We consider here 8 point defects in crystals that contain hafnium, whose outward shift of the neighbours and density of states near the Fermi level were computed with PBE in the unnamed plane-wave code and are listed in the table that follows.

```json
[
  {"crystal": "Hf3NbC4", "crystal structure": "R-3m", "defect": "Hf vacancy (site 2 of 2), cell of 31 atoms", "mean outward shift of neighbours (Å)": 0.085, "DOS within 0.4 eV of the Fermi level (states/eV per atom)": 0.31},
  {"crystal": "ScHf3Al12", "crystal structure": "P4mm", "defect": "Sc-on-Hf antisite (site 2 of 3), cell of 32 atoms", "mean outward shift of neighbours (Å)": 0.001, "DOS within 0.4 eV of the Fermi level (states/eV per atom)": 0.28},
  {"crystal": "HfMoN2", "crystal structure": "P-6m2", "defect": "Hf vacancy, cell of 31 atoms", "mean outward shift of neighbours (Å)": -0.021, "DOS within 0.4 eV of the Fermi level (states/eV per atom)": 0.52},
  {"crystal": "Hf2TiWC4", "crystal structure": "C2/m", "defect": "Ti-on-Hf antisite, cell of 32 atoms", "mean outward shift of neighbours (Å)": -0.045, "DOS within 0.4 eV of the Fermi level (states/eV per atom)": 0.31},
  {"crystal": "Hf4CN3", "crystal structure": "Cmmm", "defect": "N vacancy (site 2 of 2), cell of 31 atoms", "mean outward shift of neighbours (Å)": 0.054, "DOS within 0.4 eV of the Fermi level (states/eV per atom)": 0.28},
  {"crystal": "Hf3CN2", "crystal structure": "I4/mmm", "defect": "N-on-C antisite, cell of 30 atoms", "mean outward shift of neighbours (Å)": 0.015, "DOS within 0.4 eV of the Fermi level (states/eV per atom)": 0.25},
  {"crystal": "Zr2Hf4C3N3", "crystal structure": "Cm", "defect": "Hf vacancy (next to 3 C and 3 N), cell of 23 atoms", "mean outward shift of neighbours (Å)": 0.110, "DOS within 0.4 eV of the Fermi level (states/eV per atom)": 0.16},
  {"crystal": "HfTi7Si8", "crystal structure": "Pm", "defect": "Si vacancy (site 8 of 8), cell of 31 atoms", "mean outward shift of neighbours (Å)": -0.028, "DOS within 0.4 eV of the Fermi level (states/eV per atom)": 0.54}
]
```

- The extremes of outward shift of the neighbours are found in the Hf vacancy in Zr2Hf4C3N3 (0.110 Å) and the Ti-on-Hf antisite in Hf2TiWC4 (-0.045 Å).
- Taken as a whole, the table shows the outward shift of the neighbours decreasing as the density of states near the Fermi level increases, albeit not in every case.
- The tendency does not hold for the Hf vacancy in Hf3NbC4 and the Sc-on-Hf antisite in ScHf3Al12. Although the density of states near the Fermi level of the Hf vacancy in Hf3NbC4 is higher (0.31 states/eV per atom as against 0.28 states/eV per atom), its outward shift of the neighbours of 0.085 Å is larger than the 0.001 Å of the Sc-on-Hf antisite in ScHf3Al12.
- Those crystals that contain carbon, 5 in number, average 0.044 Å in outward shift of the neighbours, whereas the rest average -0.016 Å.